The following table holds calculated degrees of spin polarisation near the Fermi level for 12 crystals of space group C2/m. The calculations used PBEsol and were run in VASP. The mean atomic mass requires no calculation of the crystal. It follows from the formula alone.

```json
[
  {"crystal": "FePd", "mean atomic mass (u)": 81, "degree of spin polarisation (%)": 59.86},
  {"crystal": "NaNiO2", "mean atomic mass (u)": 28, "degree of spin polarisation (%)": 86.61},
  {"crystal": "ScFe2BiO6", "mean atomic mass (u)": 46, "degree of spin polarisation (%)": 50.00},
  {"crystal": "Mn3Fe4Ni", "mean atomic mass (u)": 56, "degree of spin polarisation (%)": 14.87},
  {"crystal": "FeCo3Si2", "mean atomic mass (u)": 48, "degree of spin polarisation (%)": 36.45},
  {"crystal": "AlRuSb2O6", "mean atomic mass (u)": 47, "degree of spin polarisation (%)": 21.04},
  {"crystal": "AlFeAs2O6", "mean atomic mass (u)": 33, "degree of spin polarisation (%)": 61.92},
  {"crystal": "AlFeSb2O6", "mean atomic mass (u)": 42, "degree of spin polarisation (%)": 63.23},
  {"crystal": "V3Se4", "mean atomic mass (u)": 67, "degree of spin polarisation (%)": 10.86},
  {"crystal": "Ga6FeMo", "mean atomic mass (u)": 71, "degree of spin polarisation (%)": 40.50},
  {"crystal": "AlFeBi2O6", "mean atomic mass (u)": 60, "degree of spin polarisation (%)": 60.40},
  {"crystal": "Mg2MnB6", "mean atomic mass (u)": 19, "degree of spin polarisation (%)": 1.78}
]
```

No crystal here exceeds NaNiO2 in degree of spin polarisation near the Fermi level, and none falls below Mg2MnB6. The table shows no clear relation between mean atomic mass and degree of spin polarisation near the Fermi level. Among the crystals, 6 contain oxygen. Their degrees of spin polarisation near the Fermi level average 57.20 %, those of the others 27.39 %.